This table gives mean nearest-neighbour distance and surface energy for 8 films with (101) faces that contain silicon. They were computed in UPET 0.3.1 at the PET-OMAD-S level.

| crystal | crystal structure | film | mean nearest-neighbour distance (Å) | surface energy (J/m²) |
|---|---|---|---|---|
| Ta2Si(101) | I4/mcm | 9.7 Å | 2.5671 | 2.739 |
| Nb4CoSi(101) | P4/mcc | 3.9 Å | 2.4787 | 2.436 |
| WSi2(101) | I4/mmm | 11.9 Å | 2.5539 | 2.353 |
| TiV4Si3(101) | I4/mcm | 4.2 Å | 2.4258 | 2.274 |
| Hf2Si(101) | I4/mcm | 10.0 Å | 2.6865 | 2.156 |
| CoNiSi4(101) | P4/mmm | 9.3 Å | 2.2800 | 1.493 |
| NiRuSi4(101) | P4/mmm | 6.4 Å | 2.3062 | 1.291 |
| CoIrSi4(101) | P4/mmm | 12.8 Å | 2.2870 | 1.288 |

Crystals with a larger mean nearest-neighbour distance mostly have a higher surface energy as well. Hf2Si(101) departs from this pattern relative to Nb4CoSi(101). Its mean nearest-neighbour distance is larger, 2.6865 Å against 2.4787 Å, while its surface energy is lower, 2.156 J/m² against 2.436 J/m². The highest surface energy in the table belongs to Ta2Si(101), at 2.739 J/m², and the lowest to CoIrSi4(101), at 1.288 J/m².